Distance to the site's neighbours and substitution energy for a set of iodine-doped crystals that contain sulfur

For 6 iodine-doped crystals that contain sulfur, distance to the site's neighbours and substitution energy were computed with the unnamed plane-wave code at the r2SCAN level and are collected below.

| crystal | crystal structure | defect | mean distance to neighbours (Å) | substitution energy (eV) |
|---|---|---|---|---|
| La4Se3S | Pm-3m | I-doped, cell of 32 atoms | 3.27 | 2.176 |
| InS | Pnnm | I-doped, cell of 32 atoms | 3.05 | 1.424 |
| Zn4Cd2Te3S3 | Cm | I-doped, cell of 36 atoms | 2.88 | 0.986 |
| Mg4ZnHgSe2S4 | Cm | I-doped, cell of 24 atoms | 2.91 | 2.066 |
| Zn3SeS2 | P3m1 | I-doped, cell of 48 atoms | 2.84 | 2.639 |
| Cd5Te2SeS2 | R3m | I-doped, cell of 30 atoms | 3.08 | 1.021 |

Among all entries, I-doped Zn3SeS2 has the highest substitution energy at 2.639 eV, while I-doped Zn4Cd2Te3S3 has the lowest at 0.986 eV. Within this table, substitution energy gives little indication of distance to the site's neighbours. All defects are neutral, and their energies refer to atoms exchanged with the pure elements.